Point defects in crystals that contain cobalt: density of states near the Fermi level and defect formation energy

For 7 point defects in crystals that contain cobalt, I ran PBE calculations in the unnamed plane-wave code and collected the density of states near the Fermi level and defect formation energy in the table below.

| crystal | crystal structure | defect | DOS within 0.4 eV of the Fermi level (states/eV per atom) | defect formation energy (eV) |
|---|---|---|---|---|
| Co2Si | Pnma | Co-on-Si antisite, cell of 24 atoms | 0.9 | 2.610 |
| FeCo | C2/m | Fe vacancy (next to 6 Co and 2 Fe), cell of 23 atoms | 0.8 | 1.872 |
| Co2NiS4 | spinel | Co-on-Ni antisite, cell of 28 atoms | 0.6 | 0.199 |
| FeCoSi4 | R-3m | Fe vacancy, cell of 23 atoms | 0.5 | 1.462 |
| CoPtSiGe | Pm | Ge-on-Si antisite (site 1 of 2), cell of 32 atoms | 0.3 | 0.420 |
| CoCuSi4 | R-3m | Co interstitial, cell of 25 atoms | 0.3 | -0.506 |
| Co3NiSi8 | I4/mmm | Ni-on-Co antisite (site 1 of 2), cell of 24 atoms | 0.2 | 0.129 |

There is a tendency for the density of states near the Fermi level to be higher where the defect formation energy is higher. The Fe vacancy in FeCoSi4 and the Co-on-Ni antisite in Co2NiS4 go against this: the defect formation energy of the Fe vacancy in FeCoSi4 is higher (1.462 eV against 0.199 eV), yet its density of states near the Fermi level is lower (0.5 states/eV per atom against 0.6 states/eV per atom). The Co-on-Si antisite in Co2Si has the highest density of states near the Fermi level in the table at 0.9 states/eV per atom, and the Ni-on-Co antisite in Co3NiSi8 the lowest density of states near the Fermi level at 0.2 states/eV per atom. These are neutral defects, and the energies assume exchange of atoms with the pure elements.